# Calculated mean nearest-neighbour distance, band gap, effective hole mass and density for a set of crystals that contain oxygen

Gathered in the table are 6 crystals that contain oxygen, together with their mean nearest-neighbour distance, band gap, effective hole mass and density as calculated with VASP 6.6.1 using MS1.

\begin{tabular}{lrrrr}
\hline
crystal & mean nearest-neighbour distance (Å) & band gap (eV) & hole mass (mₑ) & density (g/cm³) \\
\hline
Ca6SiSnO2 (Fm-3m) & 2.60 & 0.30 & 0.1 & 3.1 \\
Sr6Si2SO (C2/m) & 2.74 & 1.07 & 0.3 & 3.5 \\
Ca2ZrO4 (I4/mmm) & 2.11 & 3.56 & 1.5 & 3.8 \\
Sr3SiO (Imma) & 2.68 & 0.60 & 0.2 & 3.9 \\
Ba3Ga2O6 (I4/mmm) & 2.16 & 1.26 & 1.2 & 6.2 \\
YBiO3 (P3m1) & 2.32 & 2.68 & 0.6 & 7.8 \\
\hline
\end{tabular}

Of the crystals in the table, Sr6Si2SO has the largest mean nearest-neighbour distance, at 2.74 Å, while Ca2ZrO4 has the smallest, at 2.11 Å. On the whole, the mean nearest-neighbour distance and the effective hole mass move in opposite directions: where the mean nearest-neighbour distance is larger, the effective hole mass is usually smaller. One departure from the trend concerns Sr6Si2SO and Ca6SiSnO2. Although the mean nearest-neighbour distance of Sr6Si2SO is larger, at 2.74 Å compared with 2.60 Å, its effective hole mass is larger, 0.3 mₑ against 0.1 mₑ.